Below are 11 crystals that contain tin with their density, formation energy and mean nearest-neighbour distance. The values come from PET-OMat-S calculations run in UPET 0.3.1. Unlike the other columns, the mean atomic mass needs no calculation. The formula fixes it.

```
crystal,mean atomic mass (u),density (g/cm³),formation energy (eV/atom),mean nearest-neighbour distance (Å)
AuPd2Sn (P4/mmm),132.13,12.68,-0.374,2.8778
Y2Au2GeSn (P3m1),127.18,9.36,-0.832,2.8330
Ni3Au3Sn2 (Pm),125.55,12.89,-0.047,2.6445
CuAgPtSn (F-43m),121.30,11.99,-0.121,2.7942
NiAuPdSn (P3m1),120.20,10.72,-0.090,2.5445
Pd3Sn (Cu3Au type),109.49,11.04,-0.517,2.8562
Mn2Ir2SiSn (Pmn2_1),106.85,11.47,-0.239,2.5224
Cu3Pd3Sn2 (R3m),93.41,9.96,-0.248,2.6540
Si3Sn5 (Cm),84.73,4.68,0.148,2.6598
V3Co3Si2GeSn (Pm),57.71,6.68,-0.255,2.3499
Sn3C5 (P-43m),52.02,6.58,1.082,1.8454
```

Where the mean nearest-neighbour distance is larger, the mean atomic mass is mostly higher too. Pd3Sn and Ni3Au3Sn2 go against this. Although Pd3Sn has the larger mean nearest-neighbour distance of the two (2.8562 Å and 2.6445 Å), its mean atomic mass of 109.49 u is lower than the 125.55 u of Ni3Au3Sn2.

Si3Sn5 and NiAuPdSn form a further exception. For Si3Sn5 the mean nearest-neighbour distance is 2.6598 Å and for NiAuPdSn it is 2.5445 Å, so Si3Sn5 has the larger mean nearest-neighbour distance. Even so, the mean atomic mass of Si3Sn5, 84.73 u, is lower than that of NiAuPdSn, 120.20 u. The mean nearest-neighbour distance of Ni3Au3Sn2 is 2.6445 Å, close to the 2.6598 Å of Si3Sn5. The mean atomic mass, however, is 125.55 u for Ni3Au3Sn2 and 84.73 u for Si3Sn5.